## Fluorine-doped crystals: substitution energy and maximum gap near the Fermi level

The table lists substitution energy and maximum gap near the Fermi level for 14 fluorine-doped crystals. All values were calculated with PBE in VASP 6.6.1.

```
crystal    crystal structure                                                              defect  substitution energy (eV)  max. gap near the Fermi level (eV)
MgO                   I4/mmm  F-doped, −1.2% biaxial strain in the (001) plane, cell of 32 atoms                      2.84                                 4.1
Zn2GeSnO6                 R3                                           F-doped, cell of 40 atoms                     −0.08                                 0.9
MgAl2O4                  R3m                                           F-doped, cell of 28 atoms                      2.63                                 3.8
LuGaIn2O6                 R3                                           F-doped, cell of 40 atoms                      0.04                                 1.7
NaTi2BiO6               C2/m                                           F-doped, cell of 30 atoms                      0.41                                 2.5
La2O3                 P6/mmm                                           F-doped, cell of 30 atoms                     −0.39                                 1.7
ZrHfO4                 P-4m2                                           F-doped, cell of 24 atoms                      1.80                                 4.2
Ba2ZrHfO6             P4/mmm                                           F-doped, cell of 30 atoms                      0.90                                 3.3
Sc2O3                   C2/m                                           F-doped, cell of 30 atoms                      0.65                                 3.4
MgZn5O6                 P3m1                                           F-doped, cell of 36 atoms                     −0.03                                 0.8
Mg3ZnO4               P2_1/m                                           F-doped, cell of 32 atoms                      1.19                                 2.6
BaTi2PbO6               I4mm                                           F-doped, cell of 30 atoms                     −0.19                                 2.0
HfSnO4                  Cmmm                                           F-doped, cell of 24 atoms                      0.47                                 1.9
TaNbO5                  P2/m                                           F-doped, cell of 28 atoms                      0.02                                 2.0
```

F-doped MgO has the highest substitution energy in the table, at 2.84 eV. F-doped La2O3 has the lowest, at −0.39 eV. In most cases, the crystal with the larger maximum gap near the Fermi level also has the higher substitution energy. F-doped BaTi2PbO6 and F-doped LuGaIn2O6 go against this tendency. F-doped BaTi2PbO6 has the larger maximum gap near the Fermi level of the two (2.0 eV against 1.7 eV). Yet its substitution energy is lower: −0.19 eV against 0.04 eV. Of the crystals listed, 4 contain magnesium. Their mean substitution energy is 1.66 eV, against 0.36 eV for the others.